### Volume per atom, maximum zone-centre phonon frequency without LO shift and minimum optical phonon frequency in crystals that contain arsenic

For 13 crystals that contain arsenic, the volume per atom, maximum zone-centre phonon frequency without LO shift and minimum optical phonon frequency given below were calculated with PBEsol using VASP 6.6.1.

| crystal | volume per atom (Å³) | max. phonon at Γ, no LO shift (cm⁻¹) | min. optical phonon at Γ (cm⁻¹) |
|---|---|---|---|
| AlGaIn2Bi2As2 (Pmm2) | 29.8 | 301.54 | 23.91 |
| Zr4As4C (I4/mmm) | 25.8 | 370.24 | −57.96 |
| Nb3AsP2 (C2) | 16.1 | 404.19 | 132.54 |
| InB2AsP2 (P3m1) | 16.1 | 706.66 | 57.70 |
| Ga4Sb2AsP (I-42m) | 24.8 | 322.39 | 64.18 |
| KMg4As2P (P4/mmm) | 24.3 | 319.91 | 47.81 |
| Al5As4N (R3m) | 20.2 | 678.39 | 47.27 |
| Ga4SbAsP2 (R3m) | 22.7 | 349.30 | 40.12 |
| Na3As (Fm-3m) | 22.2 | 177.94 | 91.50 |
| NiAs2 (fluorite) | 16.1 | 175.81 | 168.99 |
| InB2AsP2 (I-4m2) | 16.1 | 667.15 | 84.33 |
| Al2Ga3Sb4As (Cm) | 27.6 | 320.85 | 48.23 |
| NiAs3 (Im-3) | 17.8 | 273.68 | 94.84 |

The mean volume per atom is 26.2 Å³ for the 4 crystals that contain gallium and 19.4 Å³ for the remainder. In most cases the minimum optical phonon frequency is lower where the volume per atom is larger. Although the volume per atom of Ga4Sb2AsP is larger than that of Al5As4N (24.8 Å³ against 20.2 Å³), its minimum optical phonon frequency is higher (64.18 cm⁻¹ against 47.27 cm⁻¹). The table reports imaginary phonon frequencies with a negative sign. A structure with such a frequency is not stable in the form considered.